**Crystals that contain aluminium and their effective hole mass, band gap and effective electron mass**

We use SIESTA with PBEsol to calculate the effective hole mass, band gap and effective electron mass of 9 crystals that contain aluminium. The table shows the results. The column for mean atomic mass needs no calculation, since the formula alone determines it.

| crystal | hole mass (mₑ) | band gap (eV) | mean atomic mass (u) | electron mass (mₑ) |
|---|---|---|---|---|
| YAl7N8 (P3m1) | 1.002 | 2.567 | 24 | 1.00 |
| Al7InN8 (P3m1) | 0.780 | 1.549 | 26 | 0.53 |
| ZnAl2S4 (spinel) | 0.605 | 2.412 | 35 | 0.40 |
| MgAl2C2 (P-3m1) | 0.600 | 1.632 | 20 | 0.35 |
| YSc2Al2N5 (Immm) | 0.395 | 0.400 | 30 | 0.31 |
| ZnAl3GaCdO8 (R3m) | 0.973 | 2.892 | 33 | 0.29 |
| AlGa2N3 (Cm) | 0.506 | 2.648 | 35 | 0.22 |
| YScAlGaN4 (P2/m) | 0.229 | 0.717 | 36 | 0.14 |
| Al5Sb2As3 (R3m) | 0.211 | 0.593 | 60 | 0.10 |

YAl7N8 has the largest effective electron mass in the table (1.00 mₑ), and Al5Sb2As3 has the smallest effective electron mass (0.10 mₑ). As a rule, the table shows a larger effective hole mass for crystals whose effective electron mass is larger. Compared with ZnAl3GaCdO8, ZnAl2S4 goes against the trend. It has a larger effective electron mass, 0.40 mₑ instead of 0.29 mₑ, and still its effective hole mass of 0.605 mₑ is smaller than the 0.973 mₑ of ZnAl3GaCdO8. For the effective electron mass, we find a mean of 0.22 mₑ among the 3 crystals that contain gallium and a mean of 0.45 mₑ among the others. The band gaps here come from PBEsol, which usually underestimates them relative to measurement.